I ran r2SCAN calculations in VASP for 13 crystals of space group R3m, and the table collects their density and effective electron mass.

| crystal | density (g/cm³) | electron mass (mₑ) |
|---|---|---|
| Ca2AuN | 5.976 | 0.182 |
| Ga5As2P3 | 4.630 | 0.202 |
| B5SbAs2P2 | 4.690 | 0.301 |
| B5As2P3 | 3.958 | 0.310 |
| Al2AsP | 3.067 | 0.322 |
| AgAsO3 | 5.353 | 0.329 |
| Al3B2P5 | 2.523 | 0.381 |
| Tl3BiSe3 | 7.875 | 0.382 |
| Y2Sc2InN5 | 5.794 | 0.389 |
| ScAlIn2N4 | 6.588 | 0.431 |
| NaAsNCl | 3.832 | 0.534 |
| NaYBr2Cl2 | 3.404 | 1.704 |
| Na2Zr3Cl8 | 3.259 | 3.483 |

Of all entries, Na2Zr3Cl8 has the largest effective electron mass, at 3.483 mₑ, and Ca2AuN has the smallest, at 0.182 mₑ. Density does not follow effective electron mass in any obvious way in these data. Mean effective electron mass: 1.907 mₑ for the 3 crystals that contain sodium, 0.323 mₑ for all others. Al3B2P5 and Tl3BiSe3 have nearly the same effective electron mass (0.381 mₑ and 0.382 mₑ), but clearly different densities (2.523 g/cm³ and 7.875 g/cm³).

I can't tell from these calculations whether all of the crystals can be made. Some of them have so far only been described on paper.